### Net spin moment per atom, density of states near the Fermi level and degree of spin polarisation near the Fermi level of crystals that contain lithium

Using PBEsol in SIESTA 5.4.2, the net spin moment per atom, density of states near the Fermi level and degree of spin polarisation near the Fermi level were calculated for 6 crystals that contain lithium, and the results are tabulated below. The geometries used were relaxed with PBE in advance.

<table>
<tr><th>crystal</th><th>net moment per atom (μB)</th><th>DOS within 0.2 eV of the Fermi level (states/eV per atom)</th><th>degree of spin polarisation (%)</th></tr>
<tr><td>Li2CrFeO4 (I-4m2)</td><td>0.889</td><td>0.530</td><td>15</td></tr>
<tr><td>Li2FeNiO4 (I-4m2)</td><td>0.457</td><td>0.479</td><td>29</td></tr>
<tr><td>Li2MnFeO4 (I-4m2)</td><td>1.007</td><td>0.434</td><td>43</td></tr>
<tr><td>Li2VInO4 (P2/m)</td><td>0.250</td><td>0.422</td><td>100</td></tr>
<tr><td>Li2ScVO4 (P2/m)</td><td>0.250</td><td>0.386</td><td>100</td></tr>
<tr><td>Li2VGaO4 (P2/m)</td><td>0.250</td><td>0.350</td><td>100</td></tr>
</table>

The density of states near the Fermi level and the degree of spin polarisation near the Fermi level broadly run in opposite directions: crystals with a higher density of states near the Fermi level generally have a lower degree of spin polarisation near the Fermi level. Of the entries, 3 contain iron. Their mean density of states near the Fermi level is 0.481 states/eV per atom, compared with 0.386 states/eV per atom for the others.